Formation energy and c-axis Drude plasma energy of crystals of space group I-4m2

This memo reports formation energy and c-axis Drude plasma energy for 6 crystals of space group I-4m2. All values come from PBEsol calculations in VASP 6.6.1.

```
crystal    formation energy (eV/atom)  c-axis Drude plasma energy (eV)
Cu2AgRu                          0.46                              2.9
CoNiCu2                          0.12                              5.8
CoCuPt2                         -0.03                              4.1
AlCoNiCu                        -0.21                              5.0
AlCuAu2                         -0.29                              5.4
HfCoNiSi2                       -0.81                              5.9
```

- Cu2AgRu tops the table in formation energy with 0.46 eV/atom. HfCoNiSi2 sits at the bottom with -0.81 eV/atom.
- A higher formation energy usually goes with a lower c-axis Drude plasma energy in this set.
- Compare CoNiCu2 and AlCoNiCu. The formation energy of CoNiCu2 is higher, 0.12 eV/atom against -0.21 eV/atom, yet its c-axis Drude plasma energy of 5.8 eV is higher than the 5.0 eV of AlCoNiCu.